### Calculated maximum shift of a host atom and defect formation energy of point defects in crystals that contain bismuth

The table lists the calculated maximum shift of a host atom and defect formation energy of 11 point defects in crystals that contain bismuth. All values were obtained with PBE+D3(BJ) in VASP 6.6.1.

```
crystal	crystal structure	defect	max. shift of a host atom (Å)	defect formation energy (eV)
BiSb3Se6	R3m	Sb interstitial, cell of 31 atoms	0.974	2.124
BiSb3Te3Se3	R3m	Se vacancy (site 3 of 3), cell of 29 atoms	0.538	1.916
BiSb3Te4Se2	Cm	Te vacancy (site 1 of 4), cell of 29 atoms	0.339	1.504
MnBi2Te4	R-3m	Te vacancy (next to 3 Bi), cell of 27 atoms	0.216	1.518
Bi3SbTe6	R3m	Bi vacancy (site 3 of 3), cell of 29 atoms	0.214	2.428
Bi5SbTe6	P3m1	Te vacancy (site 2 of 6), cell of 35 atoms	0.198	1.625
BiSb3Te5Se	R3m	Sb vacancy (site 2 of 3), cell of 29 atoms	0.150	2.034
BiSb3Te6	R3m	Te-on-Sb antisite (site 2 of 3), cell of 30 atoms	0.148	0.760
BiSbTeSe2	R3m	Sb-on-Te antisite, cell of 35 atoms	0.096	1.054
Bi5SbTe9	Cm	Bi-on-Te antisite (site 3 of 6), cell of 30 atoms	0.076	0.710
Bi3Sb3Te8Se	Cm	Se-on-Te antisite (site 1 of 8), cell of 30 atoms	0.061	-0.173
```

As a tendency, the crystals with the higher defect formation energies also have the larger maximum shifts of a host atom. The tendency does not hold for the Sb vacancy in BiSb3Te5Se compared with the Te vacancy in BiSb3Te4Se2. Although the defect formation energy of the Sb vacancy in BiSb3Te5Se is higher, at 2.034 eV against 1.504 eV, its maximum shift of a host atom of 0.150 Å is smaller than the 0.339 Å of the Te vacancy in BiSb3Te4Se2. In the table, the defect formation energy of the Bi vacancy in Bi3SbTe6 (2.428 eV) is the highest, and that of the Se-on-Te antisite in Bi3Sb3Te8Se (−0.173 eV) the lowest.

Defect energies are given for neutral defects, with atoms exchanged with the pure elements.